Volume per atom and density of crystals that contain phosphorus

Below are the volume per atom and density of 15 crystals that contain phosphorus. None of these values is measured: each was calculated with PET-OMat-S, using UPET.

\begin{tabular}{lrr}
\hline
crystal & volume per atom (Å³) & density (g/cm³) \\
\hline
Mg4Cd2P2I5Cl (I4/mmm) & 27.88 & 4.48 \\
AlIn3As2P2 (Cm) & 26.39 & 4.59 \\
Al4GaAsP4 (R3m) & 21.39 & 2.92 \\
Al3Ga2P5 (C2) & 20.88 & 2.98 \\
GaAlP2 (R3m) & 20.87 & 3.16 \\
Li3P (P6/mmm) & 19.67 & 1.09 \\
ZrAsP (Pmc2\_1) & 18.10 & 6.03 \\
CaMn2P2 (P-3m1) & 17.00 & 4.14 \\
ZrP2 (Pnma) & 16.81 & 5.04 \\
Ru2AsP (Pmc2\_1) & 14.71 & 8.69 \\
WP (I4\_1md) & 14.68 & 12.15 \\
Ta3P2C (R32) & 14.61 & 11.68 \\
TiOsP (P-62m) & 14.06 & 10.60 \\
Ga2PN (P-3m1) & 13.57 & 5.64 \\
Ga6PN5 (Cm) & 13.05 & 5.51 \\
\hline
\end{tabular}

If the crystals are compared in pairs, the one with the larger volume per atom usually has the lower density. Compare Mg4Cd2P2I5Cl with Li3P: Mg4Cd2P2I5Cl has the larger volume per atom (27.88 Å³ against 19.67 Å³) but the higher density (4.48 g/cm³ against 1.09 g/cm³).

Density is the mean atomic mass divided by the volume per atom. For Mg4Cd2P2I5Cl the volume per atom is larger than for Li3P, but the mean atomic mass is higher as well (75 u against 13 u), and this is enough to make Mg4Cd2P2I5Cl the denser of the two. At the top of the range for volume per atom is Mg4Cd2P2I5Cl, with 27.88 Å³. At the bottom is Ga6PN5, with 13.05 Å³.